# Computed density, band gap, mean nearest-neighbour distance and lattice parameter c for crystals of space group Pbcn

I calculated the density, band gap, mean nearest-neighbour distance and lattice parameter c of 6 crystals of space group Pbcn with WC, using SIESTA, and collect the results in the table below. Band gaps calculated with WC are usually smaller than measured ones.

| crystal | density (g/cm³) | band gap (eV) | mean nearest-neighbour distance (Å) | c (Å) |
|---|---|---|---|---|
| MgH2 | 1.5 | 3.4 | 1.9059 | 4.91 |
| GeO2 | 6.1 | 1.3 | 1.8915 | 4.83 |
| TaAlO4 | 7.5 | 3.2 | 1.8941 | 4.77 |
| Mo2C | 9.2 | 0.0 | 2.0936 | 5.20 |
| Ta2C | 15.2 | 0.0 | 2.1646 | 5.37 |
| W2C | 16.9 | 0.0 | 2.1050 | 5.21 |

Crystals with a larger mean nearest-neighbour distance tend to have a larger lattice parameter c as well, although the trend is not strict. An exception is TaAlO4: its mean nearest-neighbour distance of 1.8941 Å is larger than that of GeO2 (1.8915 Å), but its lattice parameter c is smaller, 4.77 Å compared with 4.83 Å.